The table below lists work function and density of states near the Fermi level for 7 films that contain carbon. These are calculated values, obtained with BLYP using SIESTA. The atomic positions and cell shapes were taken from a prior PBEsol relaxation.

<table>
<tr><th>crystal</th><th>crystal structure</th><th>film</th><th>work function (eV)</th><th>DOS within 0.2 eV of the Fermi level (states/eV per atom)</th></tr>
<tr><td>Ti4C3N(11-20)</td><td>R-3m</td><td>7.6 Å</td><td>3.3</td><td>0.338</td></tr>
<tr><td>ZrTaC2(010)</td><td>C2/m</td><td>8.0 Å</td><td>2.9</td><td>0.360</td></tr>
<tr><td>TaNbC2(11-20)</td><td>P-6m2</td><td>5.5 Å</td><td>3.4</td><td>0.275</td></tr>
<tr><td>TiTaCN(11-20)</td><td>R3m</td><td>4.6 Å</td><td>3.3</td><td>0.493</td></tr>
<tr><td>SnGeSiC(11-20)</td><td>R3m</td><td>9.3 Å</td><td>4.1</td><td>0.254</td></tr>
<tr><td>Nb6C5(110)</td><td>C2/m</td><td>13.5 Å</td><td>2.6</td><td>0.435</td></tr>
<tr><td>HfTi2CN2(010)</td><td>Imm2</td><td>4.3 Å</td><td>2.2</td><td>0.451</td></tr>
</table>

The largest work function in the table belongs to SnGeSiC(11-20) (4.1 eV), and the smallest to HfTi2CN2(010) (2.2 eV). The density of states near the Fermi level and the work function broadly run in opposite directions here. A higher density of states near the Fermi level usually means a smaller work function, though not in every case. TiTaCN(11-20) goes against this. Its density of states near the Fermi level is higher than that of Nb6C5(110) (0.493 states/eV per atom against 0.435 states/eV per atom), yet its work function is larger (3.3 eV against 2.6 eV).